Maximum zone-centre phonon frequency without LO shift, bulk modulus and Debye temperature across crystals that contain tin, calculated values

The maximum zone-centre phonon frequency without LO shift, bulk modulus and Debye temperature of 14 crystals that contain tin are tabulated below. I obtained them from calculations with PET-OMAD-S, carried out in UPET.

| crystal | structure | max. phonon at Γ, no LO shift (cm⁻¹) | bulk modulus (GPa) | elastic Debye temperature (K) |
|---|---|---|---|---|
| ZrNi2Sn | Heusler | 190.54 | 148.18 | 311.54 |
| Si3GeSnC3 | Cm | 754.62 | 140.44 | 603.46 |
| CdSnO3 | R-3 | 588.21 | 138.86 | 343.13 |
| ZnIn2SnN4 | Pm | 605.84 | 132.75 | 391.17 |
| HfGeSnC | P3m1 | 655.43 | 99.49 | 278.74 |
| Si9Sn | Imm2 | 492.39 | 80.57 | 460.50 |
| SnAs | rock salt | 95.11 | 69.26 | 240.62 |
| SiSn | P-6m2 | 422.99 | 57.05 | 283.07 |
| Sn2Pb2TeSe3 | P4/mmm | 112.03 | 50.49 | 188.09 |
| Hg6Sn2TeSe7 | Pm | 167.34 | 41.59 | 154.47 |
| ZrTiSn2S8 | C2/m | 336.19 | 38.74 | 294.67 |
| Sn4Se3S5 | R3m | 302.74 | 38.11 | 259.33 |
| GeSn4Te5 | I4 | 115.78 | 37.79 | 187.16 |
| KSn2AsBr2 | P-6m2 | 163.10 | 30.79 | 161.94 |

ZrNi2Sn has the highest bulk modulus in the table, at 148.18 GPa, and KSn2AsBr2 the lowest bulk modulus, at 30.79 GPa. The data show a positive link between Debye temperature and bulk modulus, although some crystals may not follow it.

One exception is ZrTiSn2S8: its Debye temperature is higher than that of SnAs (294.67 K against 240.62 K), yet its bulk modulus is lower (38.74 GPa against 69.26 GPa). Averaged over the 3 crystals that contain tellurium, the bulk modulus is 43.29 GPa, against 88.57 GPa for the rest.